**Minimum optical phonon frequency, longitudinal speed of sound and Debye temperature for a set of crystals of three elements**

This table contains minimum optical phonon frequency, longitudinal speed of sound and Debye temperature of 8 crystals of three elements. The values come from SevenNet-0 calculations run in SevenNet.

| crystal | structure | min. optical phonon at Γ (cm⁻¹) | longitudinal speed of sound (km/s) | elastic Debye temperature (K) |
|---|---|---|---|---|
| Zr3Hf2O10 | C2/m | 92.9 | 6.8 | 527 |
| LaCe2O3 | P-3m1 | 85.9 | 5.1 | 343 |
| ScAgF4 | R-3m | 70.0 | 4.4 | 237 |
| Ta4NbC5 | R-3m | 69.6 | 6.1 | 470 |
| NbCo2Pt | P4/mmm | 59.8 | 4.6 | 289 |
| Ni2SeS | P3m1 | 48.7 | 4.1 | 178 |
| Ba3GeO | Pm-3m | 28.1 | 3.4 | 187 |
| Al2CuIr | P4/mmm | 17.8 | 4.8 | 210 |

A higher longitudinal speed of sound mostly goes with a higher Debye temperature in this table. Ni2SeS and Ba3GeO do not follow this tendency. Ni2SeS has the higher longitudinal speed of sound (4.1 km/s against 3.4 km/s), but its Debye temperature is lower (178 K against 187 K). Of all entries, Zr3Hf2O10 shows the highest Debye temperature (527 K) and Ni2SeS the lowest (178 K).